Calculated degree of spin polarisation near the Fermi level, density of states near the Fermi level and maximum atomic spin moment are given for 6 crystals of three elements, using PBE as implemented in GPAW. All structures had previously been relaxed at the PBE+D3(BJ) level. Unlike the other columns, the mean atomic mass comes from the formula alone.

| crystal | structure | degree of spin polarisation (%) | mean atomic mass (u) | DOS within 0.2 eV of the Fermi level (states/eV per atom) | max. spin moment of an atom (μB) |
|---|---|---|---|---|---|
| MoSbF | P-6m2 | 48 | 78.90 | 0.77 | 1.7 |
| VPtTe4 | P2/m | 46 | 126.07 | 0.59 | 1.5 |
| MnPbF6 | P4/mmm | 39 | 47.02 | 0.17 | 3.6 |
| TaFeS4 | P-6m2 | 16 | 60.84 | 0.63 | 1.4 |
| ReTeSe | P-6m2 | 12 | 130.93 | 0.86 | 0.5 |
| TiVS4 | P-3m1 | 6 | 37.84 | 0.44 | 0.5 |

In general, degree of spin polarisation near the Fermi level and maximum atomic spin moment rise together in this set. Compared with MnPbF6, MoSbF has a higher degree of spin polarisation near the Fermi level (48 % versus 39 %) and yet a smaller maximum atomic spin moment (1.7 μB versus 3.6 μB).